## The electron affinity, ionisation energy and band gap of films that contain mercury, calculated

Listed below are 16 films that contain mercury with their electron affinity, ionisation energy and band gap. All values were calculated with HSEsol, using VASP 6.6.1. The structures used here were relaxed in advance at the PBEsol level.

```
crystal            crystal structure                     film  electron affinity (eV)  ionisation energy (eV)  band gap (eV)
Cd2HgTe2Se(11-20)               P3m1                    4.5 Å                    3.43                   5.855           2.43
ZnHg2Te2Se(100)                 Imm2                    4.4 Å                    3.60                   5.611           2.01
ZnCdHgTe3(11-20)                P3m1                    9.0 Å                    3.78                   5.655           1.88
ZnHgS2(11-20)                   P3m1                    5.9 Å                    3.86                   6.648           2.78
HgTe(110)                zinc blende                    6.9 Å                    3.97                   5.347           1.38
Cd2HgSeS2(11-20)                P3m1                    6.3 Å                    4.03                   6.261           2.23
CdHg2Te3(11-20)                 P3m1                    9.2 Å                    4.07                   5.525           1.45
ZnHgSeS(11-20)                  P3m1                    8.0 Å                    4.13                   6.261           2.13
Zn3Hg3Te2Se4(100)                  –  11 Å, Te at the surface                    4.17                   5.337           1.17
MgHgTeSe(11-20)                 P3m1                    8.9 Å                    4.26                   6.284           2.03
CdHgTeSe(11-20)                 P3m1                    8.9 Å                    4.30                   6.006           1.71
Hg2TeSe(11-20)                   R3m                    9.0 Å                    4.40                   5.579           1.17
ZnHgSe2(100)                       –  11 Å, Se at the surface                    4.41                   6.072           1.66
CdHgSeS(11-20)                   R3m                    8.5 Å                    4.42                   6.240           1.82
Zn3Hg3Se4S2(100)                   –   11 Å, S at the surface                    4.49                   6.255           1.77
Hg2SeS(11-20)                   P3m1                    8.5 Å                    4.57                   6.163           1.60
```

The tendency is for the band gap to be larger in crystals whose ionisation energy is higher. One exception: Zn3Hg3Se4S2(100) has a higher ionisation energy than Cd2HgTe2Se(11-20), 6.255 eV against 5.855 eV, but a smaller band gap, 1.77 eV against 2.43 eV.